## Computed minimum direct gap, mean nearest-neighbour distance and effective electron mass for crystals of four elements

The following table contains the minimum direct gap, mean nearest-neighbour distance and effective electron mass of 12 crystals of four elements. These values were obtained by calculation with AM05, run in VASP.

```
crystal	structure	minimum direct gap (eV)	mean nearest-neighbour distance (Å)	electron mass (mₑ)
AlGaIn2N4	Cm	0.6	1.96	0.1
Hf4PdPt3Ge4	P-43m	0.9	2.63	0.8
Sr2ZrPbO6	P4/mmm	1.2	2.25	0.2
AlInCu2O4	P-3m1	1.3	1.89	0.5
CsYCdN2	P-4m2	1.4	2.50	0.2
ScPb2BiO6	Fm-3m	1.9	2.23	0.4
AlGaCu2O4	P-3m1	2.1	1.88	0.5
ZrAl2PbO6	P4/mmm	2.6	1.98	0.7
BaZr2SnO6	Pmm2	2.9	2.15	0.8
Ba2ZnWO6	Fm-3m	3.0	2.14	1.4
LaAlGa2O6	R3	3.3	1.97	0.3
BaZr2GeO6	Pmm2	3.4	2.12	1.1
```

The largest mean nearest-neighbour distance in the table was that of Hf4PdPt3Ge4 (2.63 Å), and the smallest was that of AlGaCu2O4 (1.88 Å). The minimum direct gap and the mean nearest-neighbour distance did not appear to be related in any clear way for these crystals.